Calculated values of volume per atom and electronic permittivity for crystals of 5 elements

We calculated the volume per atom and electronic permittivity of 9 crystals of 5 elements with r2SCAN+D4 as implemented in the unnamed code, and the values are collected in the table.

| crystal | structure | volume per atom (Å³) | electronic relative permittivity |
|---|---|---|---|
| HgH4C3NF2 | P-1 | 9.88 | 3.100 |
| HgH4C3I2N | P-1 | 17.96 | 3.700 |
| Zn2AlAgSO3 | Cm | 13.67 | 4.758 |
| Mg3Zn2CdSe3S3 | P31m | 23.44 | 4.927 |
| BaSrCu2S2F2 | P4mm | 17.67 | 5.021 |
| MgZnGaAgS4 | I-4 | 21.03 | 5.272 |
| Zn2AlAgS3O | Cm | 17.81 | 5.310 |
| MgZnAlCuTe4 | I-4 | 28.86 | 7.286 |
| AlAgSiTe2Se2 | C2 | 27.51 | 7.351 |

A tendency was seen for the electronic permittivity to be higher in crystals with a larger volume per atom. For Mg3Zn2CdSe3S3 and Zn2AlAgS3O, the relation was reversed: Mg3Zn2CdSe3S3 had the larger volume per atom (23.44 Å³, compared with 17.81 Å³), yet its electronic permittivity (4.927) was lower than that of Zn2AlAgS3O (5.310). Grouping the crystals showed that the 4 that contain aluminium had an average electronic permittivity of 6.176, while the remaining ones had an average of 4.404. Of the crystals in the table, AlAgSiTe2Se2 had the highest electronic permittivity (7.351) and HgH4C3NF2 the lowest electronic permittivity (3.100).